For 9 crystals of two elements, the mean nearest-neighbour distance and density were computed with r2SCAN+D3(BJ)-ATM using the unnamed code, and the results are collected in the following table. No calculation is involved in the mean atomic mass, which is determined by the formula.

| crystal | structure | mean nearest-neighbour distance (Å) | density (g/cm³) | mean atomic mass (u) |
|---|---|---|---|---|
| SiC | P3m1 | 1.8803 | 3.2 | 20.0 |
| CO2 | P3_121 | 1.3894 | 3.4 | 14.7 |
| TiAl2 | Cmmm | 2.7095 | 3.6 | 33.9 |
| MgTe | wurtzite | 2.7854 | 3.8 | 76.0 |
| CdS | wurtzite | 2.5343 | 4.8 | 72.2 |
| SiSn | NiAs type | 2.8142 | 5.5 | 73.4 |
| CdH2 | fluorite | 2.1803 | 6.0 | 38.1 |
| InAg3 | Cu3Au type | 2.9475 | 10.1 | 109.6 |
| BeAu | P2_13 | 2.4939 | 13.4 | 103.0 |

A broad positive relation between mean atomic mass and density is observed: a higher mean atomic mass mostly goes with a higher density. Compare MgTe and CdH2: the mean atomic mass is higher for MgTe (76.0 u against 38.1 u), whereas the density of MgTe is lower (3.8 g/cm³ against 6.0 g/cm³). This does not follow the tendency. Although the atoms of MgTe are heavier, it is the less dense of the two, because they take up more room: 33.32 Å³ per atom against 10.64 Å³ for CdH2.